Using GPAW 26.7.0 at the PW91 level, we have calculated the minimum direct gap, mean nearest-neighbour distance and density of 7 crystals that contain carbon. The results are collected in the table below.

\begin{tabular}{lrrr}
\hline
crystal & minimum direct gap (eV) & mean nearest-neighbour distance (Å) & density (g/cm³) \\
\hline
SiCO4 (F-43m) & 5.834 & 1.4119 & 2.11 \\
Si2CO6 (C222) & 6.008 & 1.4914 & 2.55 \\
LiBC (P6\_3/mmc) & 1.367 & 1.8505 & 2.13 \\
SiC (zinc blende) & 4.554 & 1.8988 & 3.16 \\
ZrSiC2 (P6\_3mc) & 0.737 & 1.9634 & 4.42 \\
Al4C3 (R-3m) & 2.043 & 1.9759 & 2.92 \\
ZrSiC2 (P3m1) & 0.808 & 1.9904 & 4.44 \\
\hline
\end{tabular}

A larger mean nearest-neighbour distance is, for the most part, accompanied by a higher density. One exception is LiBC relative to Si2CO6. The mean nearest-neighbour distance is 1.8505 Å for LiBC and 1.4914 Å for Si2CO6, but the density of LiBC, 2.13 g/cm³, is lower than the 2.55 g/cm³ of Si2CO6. The largest mean nearest-neighbour distance in the table belongs to ZrSiC2 (P3m1) (1.9904 Å), and the smallest to SiCO4 (1.4119 Å).